## Calculated density, mean nearest-neighbour distance and formation energy for crystals that contain nitrogen

Here you find calculated density, mean nearest-neighbour distance and formation energy for 17 crystals that contain nitrogen. The method is PET-OMAD-S+D3(BJ), and the program is UPET 0.3.1. The mean atomic mass does not come from the calculations. You can get it from the formula alone.

\begin{tabular}{lrrrr}
\hline
crystal & mean atomic mass (u) & density (g/cm³) & mean nearest-neighbour distance (Å) & formation energy (eV/atom) \\
\hline
MgSiN2 (I-42d) & 20 & 3.205 & 1.83 & -1.38 \\
Si5GeN8 (I-4) & 23 & 3.956 & 1.74 & -1.10 \\
YAl5N6 (R32) & 26 & 3.964 & 1.92 & -1.42 \\
Sc6AlN7 (R-3m) & 28 & 4.478 & 2.18 & -2.10 \\
Sc3GaN4 (C2/m) & 33 & 5.160 & 2.17 & -1.71 \\
ScInBN3 (Cm) & 35 & 5.290 & 1.76 & -0.73 \\
ScAlIn2N4 (Cm) & 45 & 5.490 & 1.99 & -0.83 \\
InAlN2 (I-42d) & 42 & 5.639 & 1.95 & -0.79 \\
Ge3N4 (I-43d) & 39 & 5.852 & 1.84 & -0.24 \\
YGa5N6 (P3m1) & 43 & 5.946 & 1.96 & -0.75 \\
Sc2GaInN4 (P4mm) & 41 & 6.293 & 2.14 & -1.12 \\
AlGaIn4N6 (Pc) & 53 & 6.466 & 2.01 & -0.33 \\
GaInN2 (P3m1) & 53 & 6.695 & 2.00 & -0.30 \\
GaIn2N3 (P3m1) & 57 & 6.811 & 2.04 & -0.21 \\
YScIn2N4 (R-3m) & 52 & 7.073 & 2.30 & -1.02 \\
YInN2 (I4\_1/amd) & 58 & 7.295 & 2.28 & -0.97 \\
ScGaIn2N4 (R-3m) & 50 & 7.436 & 2.21 & -0.56 \\
\hline
\end{tabular}

As a rule, a higher density comes with a larger mean nearest-neighbour distance. There may be exceptions. The trend is not strict. For YGa5N6 the density is 5.946 g/cm³, for Sc6AlN7 it is 4.478 g/cm³. So YGa5N6 has the higher density. But the mean nearest-neighbour distance of YGa5N6 (1.96 Å) is smaller than that of Sc6AlN7 (2.18 Å). YScIn2N4 has the largest mean nearest-neighbour distance in the table, with 2.30 Å. Si5GeN8 has the smallest mean nearest-neighbour distance, with 1.74 Å.

Whether all of these crystals can be made is not clear from these calculations. Some of them exist only on paper.